# Table of ionisation energy, electron affinity and minimum direct gap for films that contain germanium

Below are calculated ionisation energy, electron affinity and minimum direct gap for 7 films that contain germanium. The values come from HSE06@PBE calculations run in GPAW 26.7.0. Before these calculations, all structures were relaxed with PBEsol.

| crystal | crystal structure | film | ionisation energy (eV) | electron affinity (eV) | minimum direct gap (eV) |
|---|---|---|---|---|---|
| SiGe3(10-10) | P6_3mc | 10.3 Å, H-capped | 4.748 | 3.34 | 1.4 |
| GeS(11-20) | R3m | 7.5 Å | 5.172 | 3.77 | 1.5 |
| Si3Ge(100) | C2/m | 6.3 Å, H-capped | 5.185 | 3.19 | 2.1 |
| MgGeAs2(010) | Pna2_1 | 4.2 Å | 5.803 | 3.85 | 2.0 |
| GeS2(110) | I-42d | 13.8 Å | 7.407 | 4.30 | 3.1 |
| SiGe(0001) | P6_3/mmc | 12.8 Å, H-capped | 4.857 | 3.32 | 1.6 |
| ZrGeTe4(110) | Cmc2_1 | 3.8 Å | 5.346 | 3.52 | 1.9 |

In the table, SiGe3(10-10) has the smallest minimum direct gap, 1.4 eV, and GeS2(110) the largest, 3.1 eV. The ionisation energy follows the minimum direct gap in most cases: a larger minimum direct gap, a higher ionisation energy. The trend does not hold for Si3Ge(100) compared with MgGeAs2(010). With a minimum direct gap of 2.1 eV against 2.0 eV, Si3Ge(100) still has the lower ionisation energy, 5.185 eV against 5.803 eV.